Using VASP with PBEsol, the volume per atom, effective hole mass and effective electron mass were calculated for 14 crystals that contain gallium, and the results are collected in the table below.

| crystal | volume per atom (Å³) | hole mass (mₑ) | electron mass (mₑ) |
|---|---|---|---|
| Al3GaGeSb2Te (Cm) | 27.9 | 0.2 | 0.14 |
| AlGa2N3 (I-4m2) | 11.1 | 0.5 | 0.21 |
| YGaO3 (C2/m) | 12.4 | 2.1 | 0.40 |
| YGaN2 (C2/m) | 12.2 | 0.5 | 0.42 |
| AlGaAsP (Pmc2_1) | 21.5 | 0.3 | 0.23 |
| Ga8As5P3 (R3m) | 21.7 | 0.1 | 0.06 |
| YGaIn2N4 (P3m1) | 15.0 | 0.3 | 0.11 |
| RbGaH4 (I-4m2) | 16.3 | 0.9 | 0.38 |
| Al6GaN7 (R3m) | 10.6 | 0.7 | 0.38 |
| GaIn5As2P4 (P1) | 25.3 | 0.1 | 0.04 |
| Al3Ga2Sb4As (Cm) | 27.7 | 0.1 | 0.05 |
| MgTiGaIr (F-43m) | 14.7 | 0.7 | 0.90 |
| ScAl3Ga4N8 (Pm) | 11.4 | 0.7 | 0.25 |
| Al9GaIn2N12 (P31m) | 11.3 | 0.7 | 0.27 |

When the crystals are compared, those with a larger volume per atom usually show a smaller effective hole mass, though there may be exceptions. RbGaH4 and AlGa2N3 go against this tendency. RbGaH4 has the larger volume per atom of the two (16.3 Å³ against 11.1 Å³), but its effective hole mass (0.9 mₑ) is larger than that of AlGa2N3 (0.5 mₑ). Likewise, YGaO3 does not follow the pattern when it is compared with Al6GaN7. With 12.4 Å³ for YGaO3 and 10.6 Å³ for Al6GaN7, YGaO3 has the larger volume per atom, but its effective hole mass is larger (2.1 mₑ against 0.7 mₑ). A mean volume per atom of 24.1 Å³ is found for the 4 crystals that contain arsenic, while the other crystals have a mean of 14.3 Å³. Among these crystals, the volume per atom is largest for Al3GaGeSb2Te (27.9 Å³) and smallest for Al6GaN7 (10.6 Å³). The effective hole mass of YGaO3 is 2.1 mₑ and that of YGaN2 is 0.5 mₑ, a clear difference, even though their volume per atom is nearly the same (12.4 Å³ and 12.2 Å³).